**Calculated volume per atom and formation energy for crystals of space group Cm**

This entry recorded the volume per atom and formation energy of 9 crystals of space group Cm. All values were calculated at the LDA level with VASP.

```
crystal        volume per atom (Å³)  formation energy (eV/atom)
AlIn3As4                      26.10                      -0.250
AlIn3Sb4                      32.33                      -0.083
GaIn3N4                       14.04                      -0.307
Y2ScAlGaIn3N8                 11.65                      -0.961
HfSnSeS3                      22.26                      -0.986
InCuSn                        20.37                      -0.037
Y3Al2In3N8                    11.93                      -1.063
AlIn3P4                       23.53                      -0.297
ZrHf5C3N3                     11.66                      -1.499
```

No crystal in the table exceeded InCuSn in formation energy, which came to -0.037 eV/atom, and none fell below ZrHf5C3N3, at -1.499 eV/atom. The crystals with the higher formation energy generally also had the larger volume per atom.

Compared with HfSnSeS3, GaIn3N4 had a higher formation energy, -0.307 eV/atom against -0.986 eV/atom, but a smaller volume per atom, 14.04 Å³ against 22.26 Å³, contrary to the tendency. Taken separately, the 4 crystals that contain nitrogen averaged -0.958 eV/atom in formation energy, while the others averaged -0.331 eV/atom. LDA usually gives volumes slightly smaller than measured ones, so the densities here were expected to be slightly too high. These calculations gave no evidence on whether all the crystals can be made, and some are known only on paper.